**Shear modulus and elastic constant C13 of crystals of three elements**

For 18 crystals of three elements, shear modulus and elastic constant C13 were calculated with AM05, using VASP 6.6.1.

| crystal | shear modulus (GPa) | C13 (GPa) |
|---|---|---|
| SrMgTe2 (P4/mmm) | 23 | 15 |
| Al3SbAs2 (I-4m2) | 35 | 47 |
| ScH2F (P4/mmm) | 21 | 8 |
| LiAgF2 (P3m1) | 13 | 40 |
| TaVC2 (P4/mmm) | 232 | 115 |
| Zn2SeS (P-4m2) | 32 | 56 |
| HfGeO4 (I-4m2) | 61 | 142 |
| HfTaC2 (P4/mmm) | 226 | 107 |
| AlGa2As3 (I-4m2) | 42 | 49 |
| B3PN2 (I-4m2) | 254 | 144 |
| Sr2SiO4 (I4/mmm) | 83 | 84 |
| SrMgO2 (P4/mmm) | 73 | 57 |
| Mg2SeS (P-4m2) | 17 | 45 |
| Zn3Te2Se (P3m1) | 25 | 29 |
| HfNbC2 (P4/mmm) | 216 | 108 |
| Hg2SeS (P-4m2) | 16 | 46 |
| AlAgTe2 (P3m1) | 17 | 39 |
| AlGa2Sb3 (I-4m2) | 31 | 36 |

- A higher elastic constant C13 is mostly found in crystals whose shear modulus is higher.
- Compare Zn3Te2Se and Hg2SeS: the shear modulus is higher for Zn3Te2Se (25 GPa, against 16 GPa), but the elastic constant C13 is lower (29 GPa, against 46 GPa).
- The highest elastic constant C13 belongs to B3PN2 (144 GPa), the lowest to ScH2F (8 GPa).
- Mean elastic constant C13: 119 GPa for the 3 crystals that contain hafnium, 54 GPa for the rest.